## Comparing formation energy and volume per atom across crystals of four elements

The table lists 15 crystals of four elements together with their formation energy and volume per atom. All values were calculated with PBE+D3 in SIESTA.

```
crystal       structure  formation energy (eV/atom)  volume per atom (Å³)
AlInP6O18            P1                      -2.153                  12.4
Ba2ZnHgO4        P4/mmm                      -1.869                  18.9
Si2SnS2O4            P1                      -1.816                  17.5
Ba2H3NO6          P-62m                      -1.692                  13.3
ZnCdP2O6             R3                      -1.529                  14.3
MgZnAsF           P-6m2                      -1.259                  19.1
CdBiBrO2         P2_1/m                      -1.203                  21.0
LiAuIBr            P3m1                      -0.850                  27.2
Cd5SnSe4S2         P3m1                      -0.576                  28.5
Sb4Se3SI4            Pm                      -0.545                  32.1
In4TeSe2S          P3m1                      -0.516                  30.9
AlBPN             P-6m2                      -0.509                  15.4
AlGaSbAs           P3m1                      -0.272                  26.6
InBi2SbTe6           Pm                      -0.240                  33.8
Al2In3Sb3As2        R3m                      -0.171                  30.8
```

InBi2SbTe6 has the largest volume per atom in the table, 33.8 Å³. At the other end, AlInP6O18 has the smallest volume per atom, 12.4 Å³. On the whole, a higher formation energy goes with a larger volume per atom in this table. A few crystals may not follow this. Not every pair fits. Compare AlBPN (formation energy -0.509 eV/atom, volume per atom 15.4 Å³) with CdBiBrO2 (formation energy -1.203 eV/atom, volume per atom 21.0 Å³). The formation energy is higher for AlBPN, and yet the volume per atom is smaller. The 4 crystals that contain antimony have a mean volume per atom of 30.8 Å³. For the rest, the mean is 19.9 Å³. The formation energy alone does not fix the volume per atom. In4TeSe2S and AlBPN have a similar formation energy, -0.516 eV/atom and -0.509 eV/atom, and still a clearly different volume per atom, 30.9 Å³ and 15.4 Å³.